Calculated density and volume per atom of 16 crystals that contain germanium are given below. Method: GFN1-xTB. Program: tblite 0.8.0. The mean atomic mass is not a calculated result. It follows from the formula.

\begin{tabular}{lrrrr}
\hline
crystal & structure & density (g/cm³) & mean atomic mass (u) & volume per atom (Å³) \\
\hline
Si3Ge2C5 & P3m1 & 4.109 & 28.96 & 11.701 \\
Si6GePb2C7 & P3m1 & 5.355 & 46.23 & 14.335 \\
SiGe2C & R3m & 4.510 & 46.34 & 17.061 \\
SiGe & P-3m1 & 3.622 & 50.36 & 23.086 \\
SiGe & Pmm2 & 3.611 & 50.36 & 23.155 \\
Si2Ge3Sn & Cm & 4.441 & 65.46 & 24.479 \\
Ge11C & Cm & 5.021 & 67.58 & 22.350 \\
Si4GeSn3 & Pmm2 & 4.378 & 67.64 & 25.653 \\
SiGe6Sn & Cm & 4.852 & 72.82 & 24.925 \\
SiGeSn & Imm2 & 4.719 & 73.14 & 25.740 \\
Ge5Sn2C & Pm & 5.558 & 76.57 & 22.879 \\
Ge3Sn & P-4m2 & 5.361 & 84.15 & 26.066 \\
Ge2Sn & Imm2 & 5.471 & 87.99 & 26.708 \\
Ge3Sn4C & P-43m & 6.084 & 88.09 & 24.042 \\
SiGe4Sn2Pb & Pm & 5.712 & 95.40 & 27.736 \\
Ge3Sn4Pb & P3m1 & 6.127 & 112.49 & 30.488 \\
\hline
\end{tabular}

Ge3Sn4Pb has the largest volume per atom in the table (30.488 Å³), Si3Ge2C5 the smallest (11.701 Å³). As a tendency, mean atomic mass is higher in crystals whose volume per atom is larger. One exception: Si2Ge3Sn, with volume per atom 24.479 Å³, has a mean atomic mass of 65.46 u, while Ge5Sn2C, with volume per atom 22.879 Å³, has 76.57 u. So Si2Ge3Sn has the larger volume per atom but its mean atomic mass is lower. A further exception is SiGeSn. Its volume per atom of 25.740 Å³ is larger than that of Ge3Sn4C (24.042 Å³), but its mean atomic mass of 73.14 u is lower than the 88.09 u of Ge3Sn4C.